**Calculated ionisation energy, electron affinity and minimum direct gap: films with (100) faces that contain oxygen**

Here you find 7 films with (100) faces that contain oxygen. For each of them, the ionisation energy, electron affinity and minimum direct gap were calculated with rev-vdW-DF2 in CP2K 2026.2, and the table shows the results. For the structure relaxation, PBEsol was used, which is not the method behind the values shown here.

```
crystal         crystal structure                     film  ionisation energy (eV)  electron affinity (eV)  minimum direct gap (eV)
Ba2Cu2O3(100)                   –  13 Å, Ba at the surface                     3.7                   1.988                      2.0
HfO2(100)                P4_2/nmc                    7.1 Å                     6.1                   2.360                      3.8
BaSrCu2O3(100)                  –  13 Å, Sr at the surface                     4.1                   2.476                      1.9
ZrHfO4(100)                  Pmmn                    5.4 Å                     5.0                   2.494                      2.5
BaCaCu2O3(100)                  –  13 Å, Ca at the surface                     4.3                   2.751                      1.8
BaCu2PbO3(100)                  –  13 Å, Pb at the surface                     4.6                   3.563                      1.1
ZnSb2O6(100)             P4_2/mnm                    9.4 Å                     8.4                   7.038                      1.4
```

On the whole, the electron affinity falls as the minimum direct gap rises: where the minimum direct gap is larger, the electron affinity is mostly smaller. Not every pair fits. Take HfO2(100) (minimum direct gap 3.8 eV, electron affinity 2.360 eV) and Ba2Cu2O3(100) (minimum direct gap 2.0 eV, electron affinity 1.988 eV): HfO2(100) has the larger minimum direct gap, yet its electron affinity is larger.

Among the crystals in the table, 4 contain copper. Their mean minimum direct gap is 1.7 eV, compared with 2.6 eV for all others. The minimum direct gap ranges from 1.1 eV for BaCu2PbO3(100) to 3.8 eV for HfO2(100).